Band gaps of crystals of space group I-4m2 that contain tin: calculated values

I ran TPSS calculations in VASP for 6 crystals of space group I-4m2 that contain tin, and the table gives their band gaps. I took the structures from an earlier relaxation with PBE. The mean atomic mass is fixed by the formula of each crystal, so it is not an output of the calculations.

| crystal | mean atomic mass (u) | band gap (eV) |
|---|---|---|
| CsRbSnBr2Cl4 | 71.0 | 2.26 |
| CsRbSnBr4Cl2 | 80.8 | 1.77 |
| Si2Ge3Sn | 65.5 | 0.21 |
| SnBi2Te4 | 149.6 | 0.00 |
| SnPb | 163.0 | 0.00 |
| SnBiSbS4 | 82.5 | 0.00 |

The mean atomic mass and the band gap tend to move in opposite directions in this set. An exception to this is CsRbSnBr2Cl4. Its mean atomic mass (71.0 u) is higher than that of Si2Ge3Sn (65.5 u), yet its band gap (2.26 eV) is larger than the 0.21 eV of Si2Ge3Sn.